Crystals of the CdI2 type: density and volume per atom

For 7 crystals of the CdI2 type, the density and volume per atom were calculated with revPBE+D4. The calculations were done in GPAW 26.7.0. The table shows the results. The mean atomic mass column was not calculated. It comes from the formula of each crystal.

```
crystal,mean atomic mass (u),density (g/cm³),volume per atom (Å³)
HfS2,80.9,6.206,21.6
ZrS2,51.8,3.964,21.7
TaSe2,113.0,8.899,21.1
SnS2,60.9,4.651,21.8
TaS2,81.7,7.344,18.5
PdTe2,120.5,8.507,23.5
TiSe2,68.6,5.519,20.6
```

The columns for density and mean atomic mass show a trend. The mean atomic mass mostly increases as the density increases. Comparing TaSe2 and PdTe2 shows an exception. The density is higher for TaSe2 (8.899 g/cm³) than for PdTe2 (8.507 g/cm³). The mean atomic mass, however, is lower for TaSe2 (113.0 u) than for PdTe2 (120.5 u). The atoms of PdTe2 are heavier, but PdTe2 is still less dense than TaSe2. The reason is that its atoms take up more room. The volume per atom is 23.5 Å³ for PdTe2 and 21.1 Å³ for TaSe2. Density is mean atomic mass divided by volume per atom, so the larger volume decides it. Of the crystals in the table, 4 contain sulfur. Their mean density is 5.541 g/cm³. The mean density of all others is 7.642 g/cm³.